# Calculated mean nearest-neighbour distance and density for crystals of three elements

For 14 crystals of three elements, the mean nearest-neighbour distance and density were calculated at the PBE level in CP2K 2026.2. The results are tabulated below. No calculation was needed for the mean atomic mass, which followed from the formula.

```
crystal          structure  mean nearest-neighbour distance (Å)  mean atomic mass (u)  density (g/cm³)
GeCO4                F-43m                                 1.44                 24.77              2.7
AlB2N3               I-4m2                                 1.66                 15.10              3.4
Si2P2O              Cmc2_1                                 1.90                 26.82              2.4
LiBiO3                R-3c                                 1.98                 52.78              6.9
Ti2CO                 R-3m                                 2.13                 30.94              5.1
KNbO3     cubic perovskite                                 2.18                 36.00              4.6
ScZrN2              P4/mmm                                 2.28                 41.05              5.7
Ga2BAs3               P3m1                                 2.29                 62.50              5.1
AlBSb2                 R3m                                 2.42                 70.33              4.8
Al3Cu2Ir              Fmm2                                 2.44                 66.71              7.9
HfTiS4               P-4m2                                 2.47                 59.10              5.1
LaNi4Cu              P-6m2                                 2.55                 72.87              8.2
Al8Cu3Ir              C222                                 2.55                 49.89              5.4
CaAu2Si2            I4/mmm                                 2.62                 98.04              8.5
```

CaAu2Si2 came out with the largest mean nearest-neighbour distance, 2.62 Å. At the other end, GeCO4 gave 1.44 Å. In most cases, the crystals with the larger mean nearest-neighbour distance also showed the higher mean atomic mass. Al8Cu3Ir and AlBSb2 went against this trend. Al8Cu3Ir had the larger mean nearest-neighbour distance of the two (2.55 Å against 2.42 Å), yet its mean atomic mass was lower: 49.89 u against 70.33 u. Another departure from the tendency was recorded for KNbO3 against LiBiO3. Although KNbO3 had the larger mean nearest-neighbour distance of the two (2.18 Å versus 1.98 Å), its mean atomic mass was lower than that of LiBiO3 (36.00 u versus 52.78 u).